## Computed minimum direct gap, electron affinity and ionisation energy for a set of sheets that contain gold

Calculated values of minimum direct gap, electron affinity and ionisation energy are reported here for 7 sheets that contain gold. They were obtained with VASP at the HSE06 level. The structures employed here were taken from earlier relaxations performed with PBE.

```
crystal	minimum direct gap (eV)	electron affinity (eV)	ionisation energy (eV)
AuI	3.32	2.6	5.75
AuBr	3.19	3.0	6.22
AuCl	3.45	3.1	6.55
GaAuBr4	1.82	4.5	6.29
CuAuBr2O4	1.56	5.9	7.44
CuAuO4F2	2.14	5.9	8.06
CuAuCl2O4	1.83	6.0	7.81
```

There is a broad tendency for the ionisation energy to increase with the electron affinity: entries with a larger electron affinity mostly show a higher ionisation energy. The trend does not hold for GaAuBr4 and AuCl. The electron affinity is larger for GaAuBr4 (4.5 eV) than for AuCl (3.1 eV), but the ionisation energy of GaAuBr4, 6.29 eV, is lower than the 6.55 eV of AuCl.